**Crystals of space group P4/mmm: elastic constant C13 and Fermi velocity**

Using the unnamed code at the PBEsol level, the elastic constant C13 and Fermi velocity were obtained for 12 crystals of space group P4/mmm. They are listed below.

```json
[
  {"crystal": "TiGa", "C13 (GPa)": 97.75, "mean Fermi velocity (×10⁵ m/s)": 4.25},
  {"crystal": "Al2PtMo", "C13 (GPa)": 181.31, "mean Fermi velocity (×10⁵ m/s)": 3.61},
  {"crystal": "In2CuRh", "C13 (GPa)": 126.09, "mean Fermi velocity (×10⁵ m/s)": 5.71},
  {"crystal": "AlNi2Cu", "C13 (GPa)": 163.67, "mean Fermi velocity (×10⁵ m/s)": 4.48},
  {"crystal": "TaAlC2", "C13 (GPa)": 137.59, "mean Fermi velocity (×10⁵ m/s)": 4.98},
  {"crystal": "ZrVSiC", "C13 (GPa)": 56.41, "mean Fermi velocity (×10⁵ m/s)": 3.19},
  {"crystal": "TiVSi2", "C13 (GPa)": 46.20, "mean Fermi velocity (×10⁵ m/s)": 2.82},
  {"crystal": "Co2RuMo", "C13 (GPa)": 206.91, "mean Fermi velocity (×10⁵ m/s)": 3.29},
  {"crystal": "HfTiAsC", "C13 (GPa)": 49.66, "mean Fermi velocity (×10⁵ m/s)": 5.45},
  {"crystal": "AgPd", "C13 (GPa)": 138.10, "mean Fermi velocity (×10⁵ m/s)": 7.11},
  {"crystal": "HfZn2Ge", "C13 (GPa)": 79.28, "mean Fermi velocity (×10⁵ m/s)": 7.27},
  {"crystal": "FePdPt2", "C13 (GPa)": 189.97, "mean Fermi velocity (×10⁵ m/s)": 3.00}
]
```

No clear link between the elastic constant C13 and the Fermi velocity can be seen here. At 206.91 GPa, the elastic constant C13 of Co2RuMo is the highest in the table. That of TiVSi2, 46.20 GPa, is the lowest.